With r2SCAN in the unnamed plane-wave code, the distance to the site's neighbours, change in volume per atom, maximum atomic spin moment and substitution energy were calculated for 7 point defects in crystals that contain germanium. The table collects the results.

| crystal | crystal structure | defect | mean distance to neighbours (Å) | change in volume (%) | max. spin moment of an atom (μB) | substitution energy (eV) |
|---|---|---|---|---|---|---|
| In2Ge2O7 | C2/m | B-doped, cell of 33 atoms | 1.4857 | −3.41 | 0.40 | 0.916 |
| Ge3N4 | P6_3/m | Cu-doped, cell of 42 atoms | 1.8845 | 0.62 | 0.86 | 4.844 |
| FeCo2Ge | Heusler | Si-doped, cell of 32 atoms | 2.4303 | −0.64 | 3.15 | −0.817 |
| ThGeO4 | I4_1/amd | La-doped, cell of 36 atoms | 2.4814 | 0.59 | 0.08 | 4.032 |
| FeGe2 | I4/mcm | Co-doped, cell of 24 atoms | 2.5380 | −0.19 | 1.99 | −0.025 |
| MgGeP2 | I-42d | Bi-doped, cell of 40 atoms | 2.7670 | 1.54 | 0.17 | 3.424 |
| FeGe | P2_13 | Sb-doped, cell of 32 atoms | 2.7966 | 1.68 | 2.28 | 1.000 |

On the whole, change in volume per atom follows distance to the site's neighbours: where the distance to the site's neighbours is larger, the change in volume per atom tends to be larger. For Co-doped FeGe2 and Cu-doped Ge3N4 the tendency is reversed: distance to the site's neighbours 2.5380 Å against 1.8845 Å, change in volume per atom −0.19 % against 0.62 %, so Co-doped FeGe2 has the larger distance to the site's neighbours but the smaller change in volume per atom. For the defects, which are all neutral, energies are given relative to the pure elements as the source and sink of atoms.